Aluminium-doped crystals that contain nitrogen: maximum gap near the Fermi level, change in volume per atom and maximum atomic spin moment

The values in the table are not measured but calculated: maximum gap near the Fermi level, change in volume per atom and maximum atomic spin moment for 6 aluminium-doped crystals that contain nitrogen, obtained with r2SCAN in the unnamed code.

| crystal | crystal structure | defect | max. gap near the Fermi level (eV) | change in volume (%) | max. spin moment of an atom (μB) |
|---|---|---|---|---|---|
| CuCSN | R3m | Al-doped, cell of 52 atoms | 0.94 | 1.183 | 0.47 |
| Si3Ge2SnN8 | Pm | Al-doped, cell of 28 atoms | 2.70 | 1.966 | 0.23 |
| CuPN2 | I-42d | Al-doped, cell of 32 atoms | 2.24 | 1.854 | 0.21 |
| Y2CN2O2 | P6_3/mmc | Al-doped, cell of 42 atoms | 2.96 | 2.617 | 0.15 |
| CuBC4N4 | P-43m | Al-doped, cell of 40 atoms | 2.38 | −1.315 | 0.09 |
| Si5GeN8 | I-4 | Al-doped, cell of 56 atoms | 4.07 | 0.738 | 0.06 |

If we order the crystals by maximum gap near the Fermi level, the maximum atomic spin moment mostly falls along the list. Check Al-doped Si3Ge2SnN8 and Al-doped CuPN2 for yourself. Al-doped Si3Ge2SnN8 has the larger maximum gap near the Fermi level (2.70 eV, against 2.24 eV for Al-doped CuPN2), yet its maximum atomic spin moment (0.23 μB) is larger than that of Al-doped CuPN2 (0.21 μB). In this set, no crystal has a maximum atomic spin moment above that of Al-doped CuCSN (0.47 μB), and none has one below that of Al-doped Si5GeN8 (0.06 μB).